This page collects calculated maximum shift of a host atom and maximum atomic spin moment for 15 point defects in crystals that contain cobalt. The calculations used PBEsol as implemented in GPAW.

```
crystal      crystal structure                                                       defect  max. shift of a host atom (Å)  max. spin moment of an atom (μB)
Al9Co7                   Pm-3m  Co-on-Al antisite (next to 8 Al and 6 Co), cell of 32 atoms                           0.11                               0.1
NaCoO2                P6_3/mmc                                 Na vacancy, cell of 31 atoms                           0.05                               0.1
Nb4Co4Sn3Pb              P-43m                   Nb vacancy (site 1 of 2), cell of 23 atoms                           0.03                               0.2
CoWSi4                  P4/mmm                            Co interstitial, cell of 25 atoms                           0.19                               0.3
BeCo2Si                Heusler                          Co-on-Be antisite, cell of 32 atoms                           0.04                               0.9
HfCo2              cubic Laves                          Co-on-Hf antisite, cell of 24 atoms                           0.22                               1.1
CoNiSi4                   R-3m            Co-on-Si antisite (4-fold site), cell of 24 atoms                           0.06                               1.2
TiAlCo4                  F-43m                          Co-on-Al antisite, cell of 24 atoms                           0.10                               1.3
AlCo                 CsCl type                          Co-on-Al antisite, cell of 32 atoms                           0.02                               1.5
Co                         fcc                                 Co vacancy, cell of 26 atoms                           0.01                               1.7
CoAu3               Cu3Au type                             B interstitial, cell of 33 atoms                           0.17                               1.8
MnGa2Co                 I4/mmm                          Mn-on-Co antisite, cell of 32 atoms                           0.03                               2.6
MnGaCo2                Heusler                                 Mn vacancy, cell of 31 atoms                           0.02                               2.6
CoF2                  P4_2/mnm                                  F vacancy, cell of 23 atoms                           0.14                               2.6
FeCo2Ge                Heusler                          Co-on-Ge antisite, cell of 32 atoms                           0.09                               2.7
```

No clear trend connects the maximum atomic spin moment with the maximum shift of a host atom here. The largest maximum shift of a host atom in the table belongs to the Co-on-Hf antisite in HfCo2 (0.22 Å), the smallest to the Co vacancy in Co (0.01 Å).